This table gives the c-axis product of resistivity and mean free path, c-axis Drude plasma energy, volume per atom and density of states near the Fermi level of 14 crystals of space group P-6m2. Every value was computed with PBEsol using the unnamed code.

<table>
<tr><th>crystal</th><th>c-axis product of resistivity and mean free path (×10⁻¹⁶ Ω m²)</th><th>c-axis Drude plasma energy (eV)</th><th>volume per atom (Å³)</th><th>DOS within 0.2 eV of the Fermi level (states/eV per atom)</th></tr>
<tr><td>Cu2AgSb</td><td>7.42</td><td>7.690</td><td>17.348</td><td>0.46</td></tr>
<tr><td>AlCu2Ag</td><td>9.11</td><td>7.430</td><td>15.743</td><td>0.35</td></tr>
<tr><td>InCu2Ag</td><td>10.31</td><td>7.313</td><td>17.313</td><td>0.34</td></tr>
<tr><td>Ru3Mo</td><td>6.46</td><td>6.483</td><td>13.823</td><td>0.94</td></tr>
<tr><td>AgSn3</td><td>12.21</td><td>6.385</td><td>23.845</td><td>0.45</td></tr>
<tr><td>VWN2</td><td>7.15</td><td>5.741</td><td>9.263</td><td>0.47</td></tr>
<tr><td>W2SiC</td><td>10.75</td><td>5.164</td><td>12.410</td><td>0.32</td></tr>
<tr><td>Ir3Mo</td><td>8.54</td><td>5.021</td><td>14.294</td><td>0.84</td></tr>
<tr><td>Ta2WN3</td><td>16.06</td><td>3.787</td><td>10.431</td><td>0.36</td></tr>
<tr><td>HfNbC2</td><td>12.39</td><td>3.770</td><td>12.033</td><td>0.69</td></tr>
<tr><td>WMoC2</td><td>22.65</td><td>3.546</td><td>10.221</td><td>0.18</td></tr>
<tr><td>TiTa2CN2</td><td>13.80</td><td>3.500</td><td>10.508</td><td>0.69</td></tr>
<tr><td>Hf2TaN3</td><td>20.62</td><td>3.428</td><td>11.303</td><td>0.57</td></tr>
<tr><td>Nb2VCN2</td><td>57.97</td><td>1.692</td><td>10.128</td><td>0.41</td></tr>
</table>

Among all entries, Cu2AgSb shows the highest c-axis Drude plasma energy (7.690 eV) and Nb2VCN2 the lowest (1.692 eV). C-axis product of resistivity and mean free path and c-axis Drude plasma energy tend to move in opposite directions here: where the c-axis product of resistivity and mean free path is larger, the c-axis Drude plasma energy is usually lower. AlCu2Ag and VWN2 run against this tendency: AlCu2Ag has the larger c-axis product of resistivity and mean free path of the two (9.11 ×10⁻¹⁶ Ω m² against 7.15 ×10⁻¹⁶ Ω m²), yet its c-axis Drude plasma energy is higher (7.430 eV against 5.741 eV). Close in c-axis product of resistivity and mean free path, at 12.21 ×10⁻¹⁶ Ω m² and 12.39 ×10⁻¹⁶ Ω m², the crystals AgSn3 and HfNbC2 still differ markedly in c-axis Drude plasma energy, with 6.385 eV and 3.770 eV.